# Films that contain silicon: surface energy and mean nearest-neighbour distance

We report calculated surface energy and mean nearest-neighbour distance for 12 films that contain silicon. Calculations used PET-OMat-S in UPET.

```
crystal,crystal structure,film,surface energy (J/m²),mean nearest-neighbour distance (Å)
ZrSiO4(100),I-4m2,5.6 Å,0.6,1.775
PtSi(100),Pnma,14.0 Å,1.3,2.410
ZrSiGe(010),Fdd2,9.1 Å,1.4,2.630
CoNiSi4(100),P4/nmm,5.6 Å,1.5,2.310
Ni7RuSi4(100),C2/m,10.1 Å,1.8,2.305
TiTaSi2(100),Immm,8.9 Å,1.8,2.574
NiSi(100),Pnma,13.0 Å,2.0,2.286
CeRu2Si2(100),I4/mmm,8.3 Å,2.0,2.510
TaSi2(0001),P6_222,6.5 Å,2.0,2.573
FeSi(001),P2_13,15.6 Å,2.2,2.285
ScCo2Si2(100),I4/mmm,7.5 Å,2.3,2.354
NiIrSi2(010),Pmc2_1,12.0 Å,2.6,2.322
```

The surface energy of NiIrSi2(010), 2.6 J/m², is the maximum of the set. The minimum, 0.6 J/m², belongs to ZrSiO4(100). No correlation between surface energy and mean nearest-neighbour distance can be identified from these values.